## Aluminium vacancies in crystals that contain antimony and their computed outward shift of the neighbours, maximum shift of a host atom and defect formation energy

This table covers 17 aluminium vacancies in crystals that contain antimony. The columns give outward shift of the neighbours, maximum shift of a host atom and defect formation energy, calculated with PET-OMat-S using UPET.

```
crystal      crystal structure                                                defect  mean outward shift of neighbours (Å)  max. shift of a host atom (Å)  defect formation energy (eV)
AlGaInSb3                 P3m1                          Al vacancy, cell of 23 atoms                                -0.518                          2.078                          1.86
InAlSb2                   P3m1                          Al vacancy, cell of 35 atoms                                -0.257                          0.505                          2.13
Al4Ga2Sb5As               P3m1            Al vacancy (site 2 of 4), cell of 35 atoms                                -0.275                          0.323                          2.13
Al3Sb2As                  P3m1            Al vacancy (site 4 of 6), cell of 35 atoms                                -0.309                          0.330                          2.17
AlGa2Sb3                  P3m1            Al vacancy (site 1 of 2), cell of 35 atoms                                -0.239                          0.285                          2.19
AlGaSbAs                   R3m                          Al vacancy, cell of 27 atoms                                -0.359                          0.408                          2.19
AlGa2SbAs2                Imm2                          Al vacancy, cell of 29 atoms                                -0.316                          0.498                          2.27
Al4InSb5                   R3m            Al vacancy (site 1 of 4), cell of 29 atoms                                -0.209                          0.319                          2.31
Al3In3SbAs5               P3m1  Al vacancy (next to 1 As and 3 Sb), cell of 35 atoms                                -0.321                          0.402                          2.32
ScAlSb2                    R3m                          Al vacancy, cell of 27 atoms                                -0.116                          0.702                          2.65
AlIn2Sb2N                 P3m1                          Al vacancy, cell of 23 atoms                                 0.008                          0.308                          2.81
Al6Sb3AsP2                Pmm2            Al vacancy (site 6 of 6), cell of 47 atoms                                -0.230                          0.462                          2.84
Al2SbAs                   C222            Al vacancy (site 1 of 2), cell of 23 atoms                                -0.180                          0.504                          2.97
Al6SbAs5                  P3m1            Al vacancy (site 4 of 6), cell of 35 atoms                                -0.202                          0.492                          3.18
Al3SbAs2                  P3m1            Al vacancy (site 3 of 6), cell of 35 atoms                                -0.164                          0.500                          3.26
Al5SbAs3P                  R3m           Al vacancy (next to 4 As), cell of 39 atoms                                -0.138                          0.238                          3.39
Al2Ga3SbAs4                R3m           Al vacancy (next to 4 As), cell of 29 atoms                                -0.112                          0.214                          3.46
```

Of all entries, the Al vacancy in Al2Ga3SbAs4 has the highest defect formation energy (3.46 eV). The Al vacancy in AlGaInSb3 has the lowest (1.86 eV). Where the outward shift of the neighbours is larger, the defect formation energy is usually higher too.

One exception involves the Al vacancy in InAlSb2 and the Al vacancy in Al3In3SbAs5. Of the two, the Al vacancy in InAlSb2 has the larger outward shift of the neighbours, -0.257 Å to -0.321 Å. Its defect formation energy, at 2.13 eV, is lower than the 2.32 eV of the Al vacancy in Al3In3SbAs5. A further exception is the Al vacancy in ScAlSb2 compared with the Al vacancy in Al6SbAs5. The outward shift of the neighbours of the Al vacancy in ScAlSb2 is larger: -0.116 Å versus -0.202 Å. Its defect formation energy is still lower: 2.65 eV versus 3.18 eV.

Defects here are neutral. Atoms added or removed are exchanged with the pure elements.